Calculated effective electron masses of crystals of space group R-3m

The table lists the effective electron masses of 6 crystals of space group R-3m, calculated with PBE in FLEUR MaX-R8.1. The calculations were performed on structures relaxed beforehand with PBEsol. Unlike the other columns, the mean atomic mass is determined by the formula alone and was not calculated.

| crystal | mean atomic mass (u) | electron mass (mₑ) |
|---|---|---|
| Li5BrCl4 | 26 | 0.46 |
| Y2ScGaN4 | 44 | 0.32 |
| KInS2 | 55 | 0.22 |
| YInN2 | 58 | 0.19 |
| CaPbCl4 | 65 | 0.73 |
| K4HgAs2 | 72 | 0.26 |

A comparison of the effective electron mass and mean atomic mass columns reveals no consistent trend. No crystal in the table exceeds the effective electron mass of CaPbCl4 (0.73 mₑ), and none falls below that of YInN2 (0.19 mₑ).